Below, the electronic permittivity and density are listed for 11 crystals that contain oxygen. These values were obtained from calculations with PBEsol in the unnamed code.

```
crystal,structure,electronic relative permittivity,density (g/cm³)
SrTiO3,cubic perovskite,6.308,5.172
BaPb3O4,I4mm,6.202,8.359
CaHf2PbO6,Imm2,5.435,8.779
YNbO4,C2/m,4.314,4.503
Ba3SrCaO5,Cm,4.192,5.554
Mg2GeSnO6,C2/m,4.150,5.549
YAl2InO6,Cm,4.064,5.214
MoSnO5,Pmc2_1,3.953,4.319
CaV2O6,C2/m,3.871,2.983
YAlO3,P6_3/mmc,3.853,4.664
Li2CO3,C2/m,2.668,2.295
```

The highest density in the table is found for CaHf2PbO6 (8.779 g/cm³), and the lowest for Li2CO3 (2.295 g/cm³). The electronic permittivity and the density broadly rise together: the crystals with a higher electronic permittivity mostly have a higher density.

This does not hold for SrTiO3 and Ba3SrCaO5. The electronic permittivity of SrTiO3 is higher (6.308 against 4.192), but its density is lower, at 5.172 g/cm³ against 5.554 g/cm³. Another case of this kind is given by YNbO4 and YAl2InO6. The electronic permittivity of YNbO4 is higher, at 4.314 against 4.064, but the density of YNbO4 is lower, with 4.503 g/cm³ compared with 5.214 g/cm³ for YAl2InO6. For SrTiO3 and BaPb3O4, the electronic permittivity is nearly the same, 6.308 against 6.202. Their densities, however, are clearly different, 5.172 g/cm³ against 8.359 g/cm³.